Maximum shift of a host atom and defect formation energy in point defects in crystals that contain selenium

This table covers 8 point defects in crystals that contain selenium. It gives their maximum shift of a host atom and defect formation energy, calculated with SevenNet-l3i5. The program was SevenNet.

```
crystal,crystal structure,defect,max. shift of a host atom (Å),defect formation energy (eV)
WSeS,–,"S-on-Se antisite, sheet, cell of 36 atoms",0.035,-0.4
InAgSe2O8,C2/m,"Se interstitial, cell of 37 atoms",1.316,0.4
Ti3SnSe8,–,"Sn-on-Se antisite (next to 1 Sn and 2 Ti), sheet, cell of 36 atoms",0.440,0.7
Sb2TeSe2,–,"Sb vacancy, sheet, cell of 34 atoms",0.220,0.8
Zn3Hg2Se5,Imm2,"Se interstitial, cell of 31 atoms",1.281,1.4
KFeSe2,C2/c,"Se vacancy, cell of 31 atoms",0.422,1.7
Pb2SeS,R-3m,"Pb interstitial, cell of 29 atoms",1.530,2.2
TaCu3Se4,P-43m,"Se vacancy, cell of 31 atoms",0.248,2.8
```

No consistent relation between the defect formation energy and the maximum shift of a host atom appears in this set.